Minimum direct gap, electron affinity and ionisation energy of films with (110) faces from calculation

The minimum direct gap, electron affinity and ionisation energy shown in the table for 12 films with (110) faces are not measured but computed, using PBEsol+D3(BJ) as implemented in GPAW. It should be kept in mind that the geometries come from a prior relaxation with r2SCAN.

\begin{tabular}{lrrrrr}
\hline
crystal & crystal structure & film & minimum direct gap (eV) & electron affinity (eV) & ionisation energy (eV) \\
\hline
Rb2SiF6(110) & Fm-3m & 11.9 Å & 6.66 & 1.3 & 8.01 \\
CsKF2(110) & P4/mmm & 11.4 Å & 4.55 & 0.7 & 5.27 \\
Li2SiO3(110) & Cmc2\_1 & 9.3 Å & 4.37 & 1.3 & 5.65 \\
MgTe(110) & rock salt & 4.2 Å & 1.54 & 3.4 & 4.99 \\
Ga2SeS(110) & Pmn2\_1 & 10.4 Å & 1.42 & 4.2 & 5.58 \\
GaAs(110) & zinc blende & 12.1 Å & 1.07 & 4.0 & 4.87 \\
GaSb(110) & zinc blende & 8.6 Å & 1.02 & 3.9 & 4.46 \\
CuBr(110) & zinc blende & 10.1 Å & 1.01 & 4.0 & 5.05 \\
CdGeAs2(110) & I-42d & 8.4 Å & 0.82 & 4.3 & 4.97 \\
SrCaPCl(110) & P4/mmm & 15.2 Å & 0.62 & 2.7 & 3.35 \\
HgS(110) & zinc blende & 10.4 Å & 0.53 & 5.0 & 5.57 \\
InSb(110) & zinc blende & 13.8 Å & 0.47 & 4.1 & 4.56 \\
\hline
\end{tabular}

Crystals with a larger minimum direct gap tend to have a smaller electron affinity, although this is a tendency rather than a strict rule. Compare Ga2SeS(110) with SrCaPCl(110): Ga2SeS(110) has the larger minimum direct gap, 1.42 eV against 0.62 eV, while its electron affinity of 4.2 eV is larger than the 2.7 eV of SrCaPCl(110). Rb2SiF6(110) stands out with a minimum direct gap of 6.66 eV, the largest in the table, while the minimum direct gap of InSb(110), at 0.47 eV, is the smallest.